Table of volume per atom and density for crystals that contain tellurium

This table holds calculated volume per atom and density for 15 crystals that contain tellurium. The method was MACE-MPA-0, run in MACE. The column of mean atomic mass is not output of the calculations. It is taken from the formula.

| crystal | structure | volume per atom (Å³) | density (g/cm³) | mean atomic mass (u) |
|---|---|---|---|---|
| Mg2HgTe2Se | P3m1 | 33.5 | 4.8 | 97 |
| AlCd2AgTe4 | Pmm2 | 34.6 | 5.2 | 109 |
| WTeO6 | Fm-3m | 14.1 | 6.0 | 51 |
| K2TeI6 | Fm-3m | 46.5 | 3.8 | 107 |
| Cr3Te4 | C2/m | 24.9 | 6.3 | 95 |
| Pt4TeS7 | R3m | 21.8 | 7.2 | 94 |
| Be4TeSe7 | F-43m | 24.7 | 4.0 | 60 |
| BiSbTe3 | Pmc2_1 | 37.1 | 6.4 | 143 |
| ZnPb2Te2S | P3m1 | 35.8 | 5.9 | 128 |
| Ga2In2Te3Se | Fmm2 | 30.5 | 5.7 | 104 |
| SrCaTe2 | R-3m | 35.3 | 4.5 | 96 |
| BaLaAgTeO6 | F-43m | 15.1 | 6.7 | 61 |
| Mg3MnTe4 | P-4m2 | 34.1 | 3.9 | 80 |
| Mg4TeSe2S | I-42m | 27.7 | 3.1 | 52 |
| Cr3Ag2TeSeS5 | P3 | 18.0 | 5.7 | 62 |

- In volume per atom, K2TeI6 leads the table with 46.5 Å³. WTeO6 comes last with 14.1 Å³.
- Crystals with a larger volume per atom mostly have a higher mean atomic mass as well.
- Mg4TeSe2S and Pt4TeS7 break the tendency. With 27.7 Å³, the volume per atom of Mg4TeSe2S is larger than the 21.8 Å³ of Pt4TeS7. Its mean atomic mass, 52 u, is lower than the 94 u of Pt4TeS7.

These calculations do not tell whether each crystal can be made. Some of them are only hypothetical.